# Crystals that contain chromium: volume per atom and net spin moment per atom

Listed here are 11 crystals that contain chromium and their volume per atom and net spin moment per atom, each value calculated by VASP with PBE+U.

```
crystal,structure,volume per atom (Å³),net moment per atom (μB)
V2CrTlO8,P2_1/m,15.1,0.08
Cr2CdFeO6,Pmc2_1,10.6,0.00
Y2Cr2Al2O9,Pbam,12.5,0.00
Mn3Cr4PbO12,Im-3,10.6,1.15
Cr5Ag7O12,C2,12.0,0.62
CrCdCuF6,P-31c,13.7,0.33
Cr2CdO4,spinel,12.0,0.86
CrAgAs2O7,C2,13.0,0.27
Mg2CrPO6,Cmcm,12.6,0.00
KNa4CrO4,Pmn2_1,15.4,0.30
Na4CrF7,F-43m,17.3,0.25
```

Between volume per atom and net spin moment per atom the table shows no evident link.